For 10 crystals of space group P4/nmm, the elastic constant C12, density, minimum optical phonon frequency and elastic constant C11 given here were obtained from PET-OMAD-S calculations carried out with UPET 0.3.1.

| crystal | C12 (GPa) | density (g/cm³) | min. optical phonon at Γ (cm⁻¹) | C11 (GPa) |
|---|---|---|---|---|
| CaSiBN | 93 | 3.09 | 120.0 | 166 |
| LiBeAs | 19 | 3.57 | 113.5 | 142 |
| HfTiN2 | 214 | 10.07 | 110.5 | 468 |
| NbAlN | 132 | 5.70 | 84.8 | 366 |
| TaAlN | 151 | 9.48 | 76.3 | 396 |
| Cu2Sb | 59 | 8.74 | 75.1 | 142 |
| PdMoGe | 200 | 9.86 | 73.9 | 203 |
| BaIF | 22 | 5.60 | 60.4 | 49 |
| LiBe2CdGe | 72 | 4.56 | 58.5 | 65 |
| WSe3 | 56 | 5.40 | −56.7 | 69 |

The density and the elastic constant C12 tend to rise together: where the density is higher, the elastic constant C12 is mostly higher too. The tendency does not hold for every pair. BaIF has the higher density (5.60 g/cm³ against 3.09 g/cm³ for CaSiBN), yet its elastic constant C12 of 22 GPa is lower than that of CaSiBN, at 93 GPa. NbAlN and BaIF nearly match in density, at 5.70 g/cm³ and 5.60 g/cm³, but not in elastic constant C12, where they give 132 GPa and 22 GPa.

Negative values in the frequency column denote imaginary phonon modes. A structure with such a mode is not stable in the arrangement tabulated.